# Values of density of states near the Fermi level and distance to the site's neighbours in point defects in crystals that contain tellurium

The table below lists the density of states near the Fermi level and distance to the site's neighbours of 16 point defects in crystals that contain tellurium, all calculated with PBEsol in VASP.

```
crystal     crystal structure                      defect  DOS within 0.4 eV of the Fermi level (states/eV per atom)  mean distance to neighbours (Å)
InTe                rock salt  Se-doped, cell of 32 atoms                                                      0.432                            2.981
PtTe                NiAs type  Sb-doped, cell of 32 atoms                                                      0.502                            2.963
PdPtTe2Se2               P3m1                       25% S                                                      0.375                            2.505
PdTe2               CdI2 type   P-doped, cell of 27 atoms                                                      0.421                            2.449
ZrTeSe                      –              8.33% Y, sheet                                                      0.209                            2.909
Te                     P4/mmm                    3.12% Se                                                      0.587                            3.091
HfPtTeSe3                   –              16.7% P, sheet                                                      0.171                            2.456
GaIn2Te2Se               P3m1  Cd-doped, cell of 24 atoms                                                      0.375                            2.932
GaInTe2                  R-3m  Mg-doped, cell of 28 atoms                                                      0.397                            2.962
PtBiTe                  P2_13                       25% W                                                      0.657                            2.526
ZnSnTeSe                  R3m  Bi-doped, cell of 28 atoms                                                      0.267                            3.027
AlAuTe2                   R3m  Pb-doped, cell of 28 atoms                                                      0.156                            3.101
HfTeSe                      –               25% Nb, sheet                                                      0.370                            2.712
TiMoTe4                     –             16.7% Bi, sheet                                                      0.656                            3.117
Rh3Te2                   Cmcm                    12.5% Br                                                      0.695                            2.662
ScTe                 P6_3/mmc                     6.25% W                                                      0.685                            2.844
```

The density of states near the Fermi level ranges from 0.156 states/eV per atom for Pb-doped AlAuTe2 up to 0.695 states/eV per atom for Rh3Te2 with 12.5% Br. If you sort the crystals by density of states near the Fermi level, the distance to the site's neighbours jumps around without any clear trend. The density of states near the Fermi level is almost identical for PtBiTe with 25% W and TiMoTe4 with 16.7% Bi, at 0.657 states/eV per atom and 0.656 states/eV per atom. Their distance to the site's neighbours is not: 2.526 Å for PtBiTe with 25% W and 3.117 Å for TiMoTe4 with 16.7% Bi.